## Table of mean nearest-neighbour distance and surface energy: films that contain fluorine

The table below lists the mean nearest-neighbour distance and surface energy of 14 films that contain fluorine, calculated at the PET-OMAD-S level with UPET 0.3.1.

| crystal | crystal structure | film | mean nearest-neighbour distance (Å) | surface energy (J/m²) |
|---|---|---|---|---|
| ZrNF(001) | P2_1/c | 7.9 Å | 2.051 | 2.15 |
| ScOF(010) | P2_1/c | 7.7 Å | 1.995 | 2.01 |
| VNiF(11-20) | R3m | 6.6 Å | 2.094 | 1.48 |
| HfNF(110) | half-Heusler | 9.1 Å | 2.135 | 1.13 |
| MgF2(001) | Pa-3 | 7.5 Å | 1.944 | 0.86 |
| CdF2(110) | fluorite | 9.7 Å | 2.289 | 0.61 |
| SnF2(001) | P4_12_12 | 6.2 Å | 2.161 | 0.38 |
| NaBiF4(11-20) | R-3m | 6.0 Å | 2.257 | 0.36 |
| BaIF(100) | P4/nmm | 13.8 Å | 2.896 | 0.32 |
| LuF3(10-10) | P-3m1 | 6.7 Å | 2.170 | 0.28 |
| PbF2(010) | Pnma | 3.9 Å | 2.312 | 0.22 |
| Rb2NiF6(110) | Fm-3m | 5.9 Å | 2.020 | 0.17 |
| Cs2SiF6(110) | Fm-3m | 12.5 Å | 2.008 | 0.14 |
| Cs2NiF6(110) | Fm-3m | 6.2 Å | 2.057 | 0.14 |

The largest mean nearest-neighbour distance belongs to BaIF(100) (2.896 Å) and the smallest to MgF2(001) (1.944 Å). In this table there is no clear relationship between surface energy and mean nearest-neighbour distance.